# Table of mean nearest-neighbour distance and refractive index for crystals of space group R3c that contain sulfur

The mean nearest-neighbour distance and refractive index of 6 crystals of space group R3c that contain sulfur are collected here. Each value is the result of a calculation with PBEsol in VASP 6.6.1.

| crystal | mean nearest-neighbour distance (Å) | long-wavelength refractive index |
|---|---|---|
| Au3AsS3 | 2.31 | 3.46 |
| AlInS3 | 2.42 | 2.88 |
| Na3AsS3 | 2.51 | 2.20 |
| Ag3PS3 | 2.26 | 2.99 |
| Ag3AsS3 | 2.35 | 3.12 |
| Au3PS3 | 2.23 | 3.24 |

Where the mean nearest-neighbour distance is larger, the refractive index is mostly lower. Compare Au3AsS3 with Ag3PS3. With 2.31 Å against 2.26 Å, Au3AsS3 has the larger mean nearest-neighbour distance. Its refractive index, however, is higher, at 3.46 against 2.99. The mean nearest-neighbour distance is largest for Na3AsS3, at 2.51 Å, and smallest for Au3PS3, at 2.23 Å.